The table below lists the calculated minimum direct gap and surface energy of 16 films that contain oxygen. All values were obtained with PBEsol in VASP.

```
crystal,crystal structure,film,minimum direct gap (eV),surface energy (J/m²)
Al2CO(11-20),R3m,6.5 Å,0.3,1.472
AlAuO2(11-20),R-3m,4.3 Å,0.8,1.501
Cs2O(11-20),R-3m,4.1 Å,0.9,0.137
ZnCdO2(010),Cm,5.1 Å,1.1,0.906
TeO2(001),P4_32_12,5.6 Å,1.3,0.966
GaBSO2(010),Ima2,9.0 Å,1.3,0.479
BaSnO2(010),P2_1/c,16.4 Å,1.7,0.285
HfZn2SnO6(010),P2_1/c,10.7 Å,1.8,1.188
La2YCu3O6(110),C2/m,3.6 Å,1.9,0.758
HfSO(001),P2_13,8.5 Å,2.4,1.589
SnSiO4(110),C222_1,15.3 Å,2.8,0.509
ZnSi2SnO6(001),C2/c,10.2 Å,2.8,0.581
Ba2ZrO4(100),I4/mmm,10.4 Å,2.9,0.909
BaTa2O6(100),Pbam,6.1 Å,3.4,0.875
AlGaO3(0001),R-3,17.7 Å,3.8,1.121
TiGeO4(100),I-4m2,3.7 Å,3.9,0.659
```

Among these crystals, TiGeO4(100) has the largest minimum direct gap at 3.9 eV, while Al2CO(11-20) has the smallest at 0.3 eV. Sorting the crystals by surface energy brings no visible order to their minimum direct gap. The surface energy of ZnCdO2(010) (0.906 J/m²) is close to that of Ba2ZrO4(100) (0.909 J/m²), whereas their minimum direct gap is clearly different (1.1 eV and 2.9 eV).